Computed surface energy, electron affinity and ionisation energy of films with (001) faces

I calculated the surface energy, electron affinity and ionisation energy of 8 films with (001) faces with PBEsol in GPAW. The results are in the table.

```
crystal      crystal structure    film  surface energy (J/m²)  electron affinity (eV)  ionisation energy (eV)
TaAlO4(001)               C2/m  12.3 Å                   0.90                   3.077                   6.896
SiO2(001)             P4_12_12   8.7 Å                   2.04                   4.508                   8.125
BaS2(001)                 Cmcm  15.0 Å                   0.38                   3.015                   3.782
CoSbS(001)               P2_13   8.6 Å                   1.09                   4.641                   4.775
SnO2(001)             P4_2/mnm   8.0 Å                   2.09                   5.859                   6.472
BaZrS3(001)               Pnma   6.9 Å                   0.54                   4.403                   6.007
SnSe(001)            rock salt  14.9 Å                   0.25                   4.008                   4.064
RbFeS2(001)               C2/c   4.8 Å                   0.56                   4.379                   4.465
```

The surface energy ranges from 0.25 J/m² for SnSe(001) to 2.09 J/m² for SnO2(001). On the whole, the ionisation energy is higher where the surface energy is higher. Not every pair follows the tendency. BaS2(001) has a higher surface energy than SnSe(001) (0.38 J/m² against 0.25 J/m²), yet its ionisation energy of 3.782 eV is lower than the 4.064 eV of SnSe(001). The 3 crystals that contain oxygen have a mean surface energy of 1.68 J/m². For the others the mean is 0.56 J/m².